Minimum direct gaps for a set of crystals that contain arsenic

The table lists the minimum direct gaps of 8 crystals that contain arsenic, calculated with WC in FLEUR. All structures were first relaxed with LDA, a method other than the one used here. The mean atomic mass in the table is not a result of the calculations. It follows directly from the chemical formula.

| crystal | minimum direct gap (eV) | mean atomic mass (u) |
|---|---|---|
| Al4AsP3 (Pmm2) | 1.304 | 34.47 |
| Al3AsP2 (P3m1) | 2.407 | 36.30 |
| GaAlAs2 (P-4m2) | 1.087 | 61.64 |
| Ba2TaAsO6 (Fm-3m) | 2.220 | 62.65 |
| NaYAsBr (R3m) | 2.060 | 66.68 |
| Ga3SbAsP (Imm2) | 0.358 | 72.80 |
| In4AsP3 (Pmm2) | 0.374 | 78.39 |
| In3AsP2 (P3m1) | 0.231 | 80.22 |

The minimum direct gap is largest for Al3AsP2 and smallest for In3AsP2. A larger minimum direct gap generally goes with a lower mean atomic mass, although not in every case. Ba2TaAsO6 and Al4AsP3 run against this tendency. Ba2TaAsO6 has the larger minimum direct gap of the two (2.220 eV against 1.304 eV), yet its mean atomic mass is higher (62.65 u against 34.47 u). A mean minimum direct gap of 0.935 eV is found for the 5 crystals that contain phosphorus, while the other crystals average 1.789 eV.

The calculations say nothing about whether each of these crystals can be made. Several exist only on paper.